### Crystals of space group P-42m that contain selenium and their band gap and volume per atom

The table lists the band gap and volume per atom of 10 crystals of space group P-42m that contain selenium. All values were calculated with PBEsol in VASP 6.6.1.

| crystal | band gap (eV) | volume per atom (Å³) |
|---|---|---|
| Zr2HfTiSe8 | 0.2 | 22.643 |
| NbAg3Se4 | 0.7 | 24.720 |
| ZrHf3Se8 | 0.3 | 22.977 |
| Li2AuAsSe4 | 0.0 | 23.758 |
| Ga3InTl4Se8 | 0.3 | 25.772 |
| ZnIn2Se4 | 0.9 | 26.556 |
| Ga2CdSe4 | 1.0 | 25.322 |
| AlGaIn6Se8 | 0.0 | 25.569 |
| FeCu3Se2S2 | 0.0 | 19.092 |
| TaNbCu6Se8 | 1.4 | 21.930 |

In this table the band gap and the volume per atom show no clear relation.

Measured band gaps are usually larger than those calculated with PBEsol.